For 7 crystals of space group R-3m, the density and volume per atom were calculated with EAM in LAMMPS, and the results are collected in the following table. The mean atomic mass given in the table is not a result of the calculations but follows directly from the formula.

| crystal | mean atomic mass (u) | density (g/cm³) | volume per atom (Å³) |
|---|---|---|---|
| Al4CoNi3 | 42.9 | 6.2 | 11.439 |
| Zr2FeCo3 | 69.2 | 8.3 | 13.807 |
| CuPd | 85.0 | 10.4 | 13.540 |
| TiPt | 121.5 | 12.6 | 16.010 |
| Ta7Co6 | 124.6 | 14.2 | 14.596 |
| FePt3 | 160.3 | 19.1 | 13.925 |
| ReW3 | 184.4 | 20.3 | 15.106 |

A tendency is seen for the volume per atom to increase with the density: crystals with a higher density mostly show a larger volume per atom. An exception is provided by FePt3 and TiPt. The density is higher for FePt3, at 19.1 g/cm³ compared with 12.6 g/cm³, yet the volume per atom of FePt3 is smaller, at 13.925 Å³ compared with 16.010 Å³. Dividing the mean atomic mass, in u, by the volume per atom, in Å³, and multiplying by 1.6605 gives the density in g/cm³. At one end of the range lies TiPt, with a volume per atom of 16.010 Å³, and at the other end lies Al4CoNi3, with a volume per atom of 11.439 Å³. When the 3 crystals that contain cobalt are taken separately, their volumes per atom average 13.281 Å³. The other crystals average 14.645 Å³.